**The maximum shift of a host atom and outward shift of the neighbours of point defects in crystals that contain rhenium**

This table covers 9 point defects in crystals that contain rhenium. Their maximum shift of a host atom and outward shift of the neighbours were obtained from calculations with PET-MAD-S 1.6 in UPET 0.3.1.

```
crystal	crystal structure	defect	max. shift of a host atom (Å)	mean outward shift of neighbours (Å)
Ti5Re24	I-43m	Re-on-Ti antisite (next to 12 Re and 4 Ti), cell of 29 atoms	0.05	-0.009
ReMoTe2S2	Imm2	S vacancy (next to 1 Mo and 2 Re), cell of 23 atoms	0.10	-0.014
Re	P6_3/mmc	Re vacancy (site 2 of 2), cell of 35 atoms	0.03	-0.017
Ti4NbIr2Re	R-3m	Re vacancy, cell of 31 atoms	0.06	-0.019
Na2Re2AsP	P4mm	Re vacancy, +3% biaxial strain in the (001) plane, cell of 23 atoms	0.11	-0.036
ZrRe2	P6_3/mmc	Re vacancy (site 1 of 2), cell of 35 atoms	0.10	-0.043
ReBiO4	Cmcm	O vacancy (site 1 of 3), cell of 23 atoms	0.31	-0.066
AlRe2B2	Cmmm	B vacancy, cell of 24 atoms	0.12	-0.121
TiReGe	P-62m	Ge vacancy (6-fold site), cell of 26 atoms	0.27	-0.130
```

The outward shift of the neighbours ranges from -0.130 Å for the Ge vacancy in TiReGe to -0.009 Å for the Re-on-Ti antisite in Ti5Re24. In most pairs of crystals, the one whose maximum shift of a host atom is larger has the smaller outward shift of the neighbours. The S vacancy in ReMoTe2S2 has a larger maximum shift of a host atom than the Re vacancy in Ti4NbIr2Re (0.10 Å against 0.06 Å), yet its outward shift of the neighbours is larger, at -0.014 Å against -0.019 Å.